The table below lists the bulk moduli of 6 crystals that contain osmium, calculated with LDA in the unnamed code. For clarity, the mean atomic mass is derived from the formula and is not a calculated result.

```json
[
  {"crystal": "OsN2 (Pnnm)", "bulk modulus (GPa)": 409, "mean atomic mass (u)": 72.7},
  {"crystal": "OsAl (Pm-3m)", "bulk modulus (GPa)": 263, "mean atomic mass (u)": 108.6},
  {"crystal": "SiOs (Pm-3m)", "bulk modulus (GPa)": 323, "mean atomic mass (u)": 109.2},
  {"crystal": "ZrOs (Pm-3m)", "bulk modulus (GPa)": 236, "mean atomic mass (u)": 140.7},
  {"crystal": "OsTe2 (Pa-3)", "bulk modulus (GPa)": 153, "mean atomic mass (u)": 148.5},
  {"crystal": "HfOs (CsCl type)", "bulk modulus (GPa)": 253, "mean atomic mass (u)": 184.4}
]
```

The bulk modulus and the mean atomic mass broadly move in opposite directions. Crystals with a higher bulk modulus mostly have a lower mean atomic mass. An exception is SiOs: its bulk modulus (323 GPa) is higher than that of OsAl (263 GPa), yet its mean atomic mass (109.2 u) is higher than that of OsAl (108.6 u). Of the crystals listed, OsN2 has the highest bulk modulus, at 409 GPa, while OsTe2 has the lowest, at 153 GPa.